I calculated the minimum direct gap and mean nearest-neighbour distance of 8 single layers that contain tellurium with PW91, using SIESTA 5.4.2, and the values are collected in the table below.

| crystal | minimum direct gap (eV) | mean nearest-neighbour distance (Å) |
|---|---|---|
| GeSb2Te4 | 0.911 | 3.04 |
| ScBi2SbTe6 | 1.282 | 3.00 |
| AlBi2SbTe6 | 0.918 | 2.96 |
| SbAsTe2Se | 0.697 | 2.91 |
| SbAsTeSe2 | 0.931 | 2.83 |
| WMoTe4 | 1.006 | 2.78 |
| GaSbTeSe2 | 0.759 | 2.78 |
| PtTe2 | 1.103 | 2.74 |

The mean nearest-neighbour distance ranges from 2.74 Å for PtTe2 up to 3.04 Å for GeSb2Te4. There is no pattern I can make out linking minimum direct gap to mean nearest-neighbour distance for these crystals.